The table summarizes the degree of spin polarisation near the Fermi level, density of states near the Fermi level and maximum atomic spin moment computed for 6 crystals that contain oxygen, using the BEEF-vdW method as implemented in VASP.

```
crystal         structure  degree of spin polarisation (%)  DOS within 0.2 eV of the Fermi level (states/eV per atom)  max. spin moment of an atom (μB)
La2NiO4            I4/mmm                            59.10                                                        0.3                              1.02
SrVO3    cubic perovskite                            18.72                                                        0.4                              0.34
SrRuO3             I4/mcm                            59.55                                                        0.4                              1.41
VO2                rutile                            99.55                                                        0.5                              1.07
VO2              P4_2/mnm                            99.51                                                        0.5                              1.07
SrNi2O3              Cmmm                            44.62                                                        0.7                              0.36
```

A larger maximum atomic spin moment is generally accompanied by a higher degree of spin polarisation near the Fermi level, although the trend is not strict. One counterexample is found in SrRuO3, whose maximum atomic spin moment is larger than that of VO2 (rutile) (1.41 μB against 1.07 μB) while its degree of spin polarisation near the Fermi level is lower (59.55 % against 99.55 %).